# Point defects in crystals that contain tin, defect formation energy and gap between filled and empty levels

The data set covers 6 point defects in crystals that contain tin. For each of them the table gives the defect formation energy and gap between filled and empty levels, calculated with rev-vdW-DF2 in VASP.

| crystal | crystal structure | defect | defect formation energy (eV) | gap between filled and empty levels (eV) |
|---|---|---|---|---|
| SnBiSbTe4 | R3m | Sb-on-Sn antisite, cell of 28 atoms | 0.91 | 0.000 |
| SnSe2 | CdI2 type | Sn vacancy, cell of 26 atoms | 1.68 | 0.081 |
| PtSnSe2S2 | P3m1 | Pt-on-Se antisite (next to 3 Pt), cell of 24 atoms | 1.01 | 0.000 |
| NiSnCl2O2 | Pmm2 | O vacancy (site 2 of 2), cell of 23 atoms | 3.49 | 0.287 |
| Sn4SeS7 | Cm | S vacancy (site 3 of 7), cell of 23 atoms | 1.63 | 0.444 |
| SnBi4Te7 | P-3m1 | Te-on-Bi antisite (site 2 of 2), cell of 36 atoms | 1.27 | 0.000 |

On the whole, a higher defect formation energy goes with a larger gap between filled and empty levels in this table. Against this tendency, the gap between filled and empty levels of the Sn vacancy in SnSe2 (0.081 eV) is smaller than that of the S vacancy in Sn4SeS7 (0.444 eV), although the Sn vacancy in SnSe2 has a higher defect formation energy (1.68 eV against 1.63 eV). Of all the crystals here, the O vacancy in NiSnCl2O2 has the highest defect formation energy (3.49 eV) and the Sb-on-Sn antisite in SnBiSbTe4 the lowest defect formation energy (0.91 eV).

I treat every defect as neutral, and the energies are given for exchange of atoms with the pure elements.